Tantalum vacancies: outward shift of the neighbours, defect formation energy and maximum shift of a host atom

This table covers 9 tantalum vacancies. It shows outward shift of the neighbours, defect formation energy and maximum shift of a host atom. Each value is a SevenNet-l3i5 result from SevenNet.

| crystal | crystal structure | defect | mean outward shift of neighbours (Å) | defect formation energy (eV) | max. shift of a host atom (Å) |
|---|---|---|---|---|---|
| TiTaSi4 | F222 | Ta vacancy, cell of 35 atoms | −0.079 | 3.024 | 0.202 |
| TaNbAl2O8 | Pnc2 | Ta vacancy, cell of 47 atoms | 0.152 | 17.421 | 0.240 |
| YTaO4 | P2/c | Ta vacancy, cell of 23 atoms | 0.162 | 17.111 | 0.308 |
| TaWSe4 | – | Ta vacancy, sheet, cell of 35 atoms | −0.024 | 3.314 | 0.148 |
| ZrTa2C3 | P2/m | Ta vacancy (site 3 of 3), cell of 23 atoms | 0.073 | 5.405 | 0.081 |
| TaWMoP3 | P3m1 | Ta vacancy, cell of 23 atoms | −0.043 | 2.614 | 0.119 |
| Ta3Sb | Pm-3n | Ta vacancy, cell of 31 atoms | −0.007 | 0.832 | 0.145 |
| TaW2 | Fmmm | Ta vacancy, −1.2% biaxial strain in the (001) plane, cell of 35 atoms | −0.029 | 3.158 | 0.105 |
| NaLiTaNbO6 | R3 | Ta vacancy, cell of 39 atoms | 0.413 | 16.199 | 0.573 |

The Ta vacancy in NaLiTaNbO6 has the largest outward shift of the neighbours in the table, at 0.413 Å. The Ta vacancy in TiTaSi4 has the smallest outward shift of the neighbours, at −0.079 Å. In most cases, the defect formation energy is higher when the outward shift of the neighbours is larger. This is a tendency, not a law. One exception is the Ta vacancy in Ta3Sb compared with the Ta vacancy in TiTaSi4. The outward shift of the neighbours of the Ta vacancy in Ta3Sb is larger (−0.007 Å against −0.079 Å). Its defect formation energy, 0.832 eV, is still lower than the 3.024 eV of the Ta vacancy in TiTaSi4.